## Electron affinity and minimum direct gap across films that contain nitrogen

The table lists 9 films that contain nitrogen with their electron affinity and minimum direct gap. I calculated all values with HSE06@PBE in GPAW. All calculations start from structures relaxed with PBE.

| crystal | crystal structure | film | electron affinity (eV) | minimum direct gap (eV) |
|---|---|---|---|---|
| Ge3N4(0001) | – | 8 Å, N at the surface | 4.9 | 1.86 |
| GaInN2(100) | Pmn2_1 | 8.5 Å | 4.6 | 1.67 |
| Ge15As2N18(0001) | – | 8 Å, As at the surface | 4.3 | 2.05 |
| InAlN2(11-20) | R3m | 8.3 Å | 4.2 | 1.80 |
| Si15P2N18(0001) | – | 7 Å, P at the surface | 3.9 | 3.04 |
| NaNO2(010) | Imm2 | 8.2 Å | 3.7 | 3.77 |
| Si2N2O(010) | Cmc2_1 | 8.3 Å | 3.1 | 4.49 |
| NaGe2N3(110) | Cmc2_1 | 15.1 Å | 2.3 | 3.45 |
| CaCN2(11-20) | R-3m | 9.3 Å | 1.3 | 4.14 |

I find the largest electron affinity for Ge3N4(0001) (4.9 eV) and the smallest for CaCN2(11-20) (1.3 eV). The electron affinity and the minimum direct gap tend to move in opposite directions in this table. Ge3N4(0001) and GaInN2(100) do not fit the tendency. With 4.9 eV against 4.6 eV, Ge3N4(0001) has the larger electron affinity, while its minimum direct gap of 1.86 eV is larger than the 1.67 eV of GaInN2(100).